We look at 6 crystals that contain barium. The table gives their elastic constant C12, band gap and Young's modulus. The values were calculated in SIESTA with PBEsol.

| crystal | structure | C12 (GPa) | band gap (eV) | Young's modulus (GPa) |
|---|---|---|---|---|
| BaNa2NCl | P4/mmm | 15.8 | 0.000 | 53.0 |
| Ba2PI | R-3m | 17.7 | 1.448 | 41.0 |
| BaSrBiCl | P4/mmm | 29.3 | 0.000 | 42.5 |
| Ba3SeS2 | P-6m2 | 32.0 | 2.172 | 58.4 |
| Ba3Hf2PbO9 | P4/mmm | 75.2 | 0.691 | 232.5 |
| Ba2ZrHfO6 | P4/mmm | 81.2 | 3.231 | 257.8 |

Sort the crystals by elastic constant C12. The band gap then mostly grows as well. So a higher elastic constant C12 tends to mean a larger band gap. Not every pair follows the trend. Take BaSrBiCl and Ba2PI, with an elastic constant C12 of 29.3 GPa and 17.7 GPa. The band gap values are 0.000 eV and 1.448 eV. So the band gap of BaSrBiCl is smaller, against the trend. Keep in mind that PBEsol usually gives band gaps smaller than the measured values.